For 7 crystals of space group P3m1 that contain carbon, density of states near the Fermi level and Fermi velocity were calculated with PBE in GPAW 26.7.0. The table sums up what came out. Structural relaxation was done separately and earlier, with rev-vdW-DF2. Mean atomic mass is listed for reference only. It comes from the formula, not from the calculations. One caveat: not all of these crystals are known to be makeable, and calculations of this kind do not settle that. Some are paper-only.

```
crystal  mean atomic mass (u)  DOS within 0.2 eV of the Fermi level (states/eV per atom)  mean Fermi velocity (×10⁵ m/s)
GePbTeC                104.86                                                        0.2                          12.200
GePbSeC                 92.70                                                        0.3                           8.002
Ge2PbC                  91.12                                                        0.5                           5.655
TiPbSeC                 86.51                                                        0.4                           5.931
Ge2SnC                  69.00                                                        0.4                           6.159
SiGe2C                  46.34                                                        0.4                           7.307
B2TeC                   40.31                                                        0.2                           6.221
```

Sorting by density of states near the Fermi level mostly sorts by Fermi velocity in reverse: crystals with a higher density of states near the Fermi level generally show a lower Fermi velocity. Compare GePbSeC with B2TeC: GePbSeC has the higher density of states near the Fermi level, 0.3 states/eV per atom against 0.2 states/eV per atom, and still its Fermi velocity is higher, 8.002 ×10⁵ m/s against 6.221 ×10⁵ m/s.